## Calculated density of states near the Fermi level and surface energy for films that contain carbon

GPAW 26.7.0 calculations at the PBEsol level provide the density of states near the Fermi level and surface energy listed here for 18 films that contain carbon.

| crystal | crystal structure | film | DOS within 0.2 eV of the Fermi level (states/eV per atom) | surface energy (J/m²) |
|---|---|---|---|---|
| WC(001) | Cmcm | 4.5 Å | 0.707 | 3.8 |
| Hf4TiC5(100) | C2/m | 9.3 Å | 0.500 | 4.3 |
| Nb6C5(110) | C2/m | 9.0 Å | 0.504 | 3.1 |
| Si4GeC(11-20) | P3m1 | 5.4 Å | 0.227 | 0.8 |
| TaVC(11-20) | P3m1 | 7.5 Å | 0.775 | 3.6 |
| Nb2C(11-20) | CdI2 type | 7.8 Å | 0.616 | 3.3 |
| TiTaNbC3(010) | Imm2 | 4.4 Å | 0.431 | 2.0 |
| SnC(001) | Pnnm | 7.1 Å | 0.275 | 0.7 |
| TaSi3Ge2C2(11-20) | P3m1 | 8.4 Å | 0.304 | 0.7 |
| Zr3CN(0001) | R-3 | 10.5 Å | 0.735 | 3.0 |
| Si3Ge3C2(11-20) | P3m1 | 8.4 Å | 0.272 | 0.6 |
| Ti3CN2(10-10) | P-3m1 | 7.8 Å | 0.404 | 3.4 |
| Zr2SeC(11-20) | R-3m | 6.9 Å | 0.532 | 2.1 |
| Zr4CN3(010) | C2/m | 6.5 Å | 0.470 | 3.1 |
| VSiC2(11-20) | R3m | 6.2 Å | 0.342 | 2.3 |
| Zr2HfCN2(010) | Imm2 | 4.6 Å | 0.468 | 1.8 |
| TaNbCN(11-20) | R3m | 9.4 Å | 0.453 | 3.0 |
| TaSi2C3(11-20) | P3m1 | 7.9 Å | 0.194 | 2.3 |

Density of states near the Fermi level ranges from 0.194 states/eV per atom for TaSi2C3(11-20) to 0.775 states/eV per atom for TaVC(11-20). In most cases, the crystals whose density of states near the Fermi level is higher also have a higher surface energy. Against the tendency, Zr2SeC(11-20) has a higher density of states near the Fermi level than Ti3CN2(10-10) (0.532 states/eV per atom against 0.404 states/eV per atom) and still a surface energy that is lower, 2.1 J/m² against 3.4 J/m². Averaged over the 5 crystals that contain silicon, the density of states near the Fermi level is 0.268 states/eV per atom. For the rest it is 0.528 states/eV per atom.